## Gap between filled and empty levels and maximum atomic spin moment across point defects in crystals that contain manganese

I ran TPSS calculations in VASP for 6 point defects in crystals that contain manganese. The table gives their gap between filled and empty levels and maximum atomic spin moment. The crystal structures had been relaxed beforehand with PBEsol, a different method from the one used here.

```
crystal,crystal structure,defect,gap between filled and empty levels (eV),max. spin moment of an atom (μB)
Li2MnF6,P4_2/mnm,"F vacancy (site 1 of 2), cell of 35 atoms",0.902,3.54
Sr2MnO4,I4/mmm,"O interstitial, cell of 29 atoms",0.629,2.52
MnS,R-3m,"H interstitial, cell of 29 atoms",0.517,4.15
Na6MnTe4,P6_3mc,12.5% Sb,0.120,4.16
BaMn2Sb2,I4/mmm,"Sr-doped, cell of 25 atoms",0.084,3.61
TiMnO3,R3c,"Ag-doped, cell of 40 atoms",0.000,4.21
```

Ag-doped TiMnO3 has the largest maximum atomic spin moment in the table, at 4.21 μB. The O interstitial in Sr2MnO4 has the smallest, at 2.52 μB. Crystals with a larger maximum atomic spin moment mostly have a smaller gap between filled and empty levels. It is a tendency, not a strict rule. Compare the F vacancy in Li2MnF6 with the O interstitial in Sr2MnO4. The F vacancy in Li2MnF6 has the larger maximum atomic spin moment of the two, 3.54 μB against 2.52 μB. Its gap between filled and empty levels is still larger, 0.902 eV against 0.629 eV. The maximum atomic spin moment hardly differs between the H interstitial in MnS and Na6MnTe4 with 12.5% Sb (4.15 μB and 4.16 μB). The gap between filled and empty levels does: 0.517 eV for the H interstitial in MnS, 0.120 eV for Na6MnTe4 with 12.5% Sb.